Band gap and mean nearest-neighbour distance in a set of crystals of space group P-3m1 that contain selenium

Here are 8 crystals of space group P-3m1 that contain selenium. The columns show band gap and mean nearest-neighbour distance. These are calculated values. The method is SCAN, and the program is VASP 6.6.1. The mean atomic mass is known from the formula alone. The calculations do not produce it.

| crystal | band gap (eV) | mean atomic mass (u) | mean nearest-neighbour distance (Å) |
|---|---|---|---|
| CaMg2Se3 | 2.88 | 54.27 | 2.7780 |
| Al2GaInSe6 | 0.00 | 71.23 | 2.5173 |
| Sr2CaSe3 | 2.57 | 75.37 | 3.0600 |
| GeSn2Te2Se | 0.00 | 107.37 | 3.0029 |
| Cd3Te2Se | 0.00 | 111.90 | 2.9425 |
| Sn3Te2Se | 0.00 | 115.05 | 3.0936 |
| CsAu3Se2 | 2.16 | 146.96 | 2.6534 |
| Pb3Te2Se | 0.79 | 159.30 | 3.1690 |

Group the crystals by whether they contain tellurium. The 4 that do average 0.20 eV in band gap. The others average 1.90 eV. Compare the band gap with the mean atomic mass. No clear pattern appears.